**Maximum atomic spin moment and gap between filled and empty levels of point defects in crystals that contain nitrogen**

This table gives calculated maximum atomic spin moment and gap between filled and empty levels of 9 point defects in crystals that contain nitrogen. The calculations were done with r2SCANh in VASP 6.6.1. Before these calculations, the structures were relaxed with PBEsol.

| crystal | crystal structure | defect | max. spin moment of an atom (μB) | gap between filled and empty levels (eV) |
|---|---|---|---|---|
| Ge3N4 | Fd-3m | 16.7% In | 0.156 | 0.0 |
| GaAl3N4 | P3m1 | N interstitial, +3% biaxial strain in the (0001) plane, cell of 33 atoms | 0.348 | 0.0 |
| AlB2N3 | P3m1 | 25% Si | 0.141 | 0.4 |
| GaAlN2 | R3m | Pb-doped, cell of 28 atoms | 0.166 | 0.6 |
| AlN | wurtzite | 6.25% Pb, +1% biaxial strain in the (0001) plane | 0.190 | 1.0 |
| B2PN | Cm | P vacancy (site 2 of 3), cell of 35 atoms | 0.332 | 1.2 |
| Al3InN4 | P-43m | In vacancy, cell of 31 atoms | 0.489 | 1.4 |
| NaLi3H8N4 | I-4 | Li vacancy (6-fold site), cell of 31 atoms | 0.366 | 1.5 |
| Si3N4 | I-43d | C-doped, cell of 28 atoms | 0.392 | 2.5 |

The maximum atomic spin moment ranges from 0.141 μB for AlB2N3 with 25% Si to 0.489 μB for the In vacancy in Al3InN4. Most crystals with a larger gap between filled and empty levels also have a larger maximum atomic spin moment, with some exceptions. Pb-doped GaAlN2 and the N interstitial in GaAl3N4 go against this. Pb-doped GaAlN2 has the larger gap between filled and empty levels (0.6 eV against 0.0 eV), yet its maximum atomic spin moment, 0.166 μB, is smaller than that of the N interstitial in GaAl3N4, 0.348 μB.